# Exercise: comparing net spin moment per atom and Fermi velocity across crystals of three elements

The following table collects the net spin moment per atom and Fermi velocity for 11 crystals of three elements. Every entry comes from a calculation with AM05 in VASP 6.6.1. The atomic positions and cell shapes were taken from a relaxation with PBEsol.

| crystal | structure | net moment per atom (μB) | mean Fermi velocity (×10⁵ m/s) |
|---|---|---|---|
| VMnAs2 | P-3m1 | 0.67 | 2.626 |
| Fe2SbBr | R-3m | 1.24 | 1.854 |
| Mn2CuPt | F-43m | 1.78 | 2.432 |
| MnFe2Co | P4/mmm | 1.86 | 2.035 |
| CoNiPd2 | P3m1 | 0.79 | 2.812 |
| TaCrN2 | Cm | 0.43 | 3.120 |
| Fe2PBr | R-3m | 0.50 | 1.401 |
| Co2BrN | P3m1 | 0.28 | 1.656 |
| LuVCd | I4mm | 1.11 | 2.022 |
| Ni2AgAu | P2/m | 0.17 | 2.695 |
| Mn2AsCl | P3m1 | 2.26 | 1.875 |

In this set of crystals, knowing the Fermi velocity tells us little about the net spin moment per atom. The 4 crystals that contain manganese have a mean net spin moment per atom of 1.64 μB. For the others, the mean is 0.65 μB.